The following table gives calculated density and mean nearest-neighbour distance for 18 crystals of space group P4/mmm. The calculations used LDA and were carried out with CP2K 2026.2. Unlike the other columns, the mean atomic mass is obtained from the formula alone.

| crystal | density (g/cm³) | mean nearest-neighbour distance (Å) | mean atomic mass (u) |
|---|---|---|---|
| Cs2ClF | 4.00 | 3.2138 | 80 |
| GaSb | 6.94 | 3.1656 | 96 |
| SnPb3Te4 | 8.19 | 3.1542 | 156 |
| Pb2TeSe | 8.71 | 3.0918 | 155 |
| SnPbSeS | 7.22 | 2.9258 | 109 |
| Cd2Sn2TeSe3 | 6.90 | 2.9085 | 103 |
| Sc2BiSb | 7.12 | 2.9054 | 105 |
| TeSe3 | 6.32 | 2.8645 | 91 |
| Sc2PBr | 4.76 | 2.8333 | 50 |
| Ge2TeS | 5.69 | 2.8118 | 76 |
| YScAs2 | 5.54 | 2.7680 | 71 |
| Cd4Se3S | 7.00 | 2.7335 | 90 |
| YScP2 | 4.14 | 2.6939 | 49 |
| ZnSnS2 | 5.35 | 2.6723 | 62 |
| LaSc2S4I | 3.46 | 2.5620 | 60 |
| YScN2 | 5.37 | 2.3181 | 40 |
| TiVB2 | 4.95 | 2.1583 | 30 |
| TiPb3O6 | 9.80 | 2.1195 | 77 |

Within the table, the mean nearest-neighbour distance is largest for Cs2ClF, at 3.2138 Å, and smallest for TiPb3O6, at 2.1195 Å. In general, a higher mean atomic mass is accompanied by a larger mean nearest-neighbour distance, with some exceptions. Sc2BiSb and Cs2ClF run against the tendency: with a mean atomic mass of 105 u against 80 u, Sc2BiSb has the higher mean atomic mass, whereas its mean nearest-neighbour distance, 2.9054 Å against 3.2138 Å, is smaller. The series YScN2 2.3181 Å, YScP2 2.6939 Å, YScAs2 2.7680 Å shows the mean nearest-neighbour distance increasing with each substitution further down the group. Ge2TeS and TiPb3O6 differ little in the mean atomic mass, at 76 u and 77 u, but their mean nearest-neighbour distance, 2.8118 Å and 2.1195 Å, is distinctly different.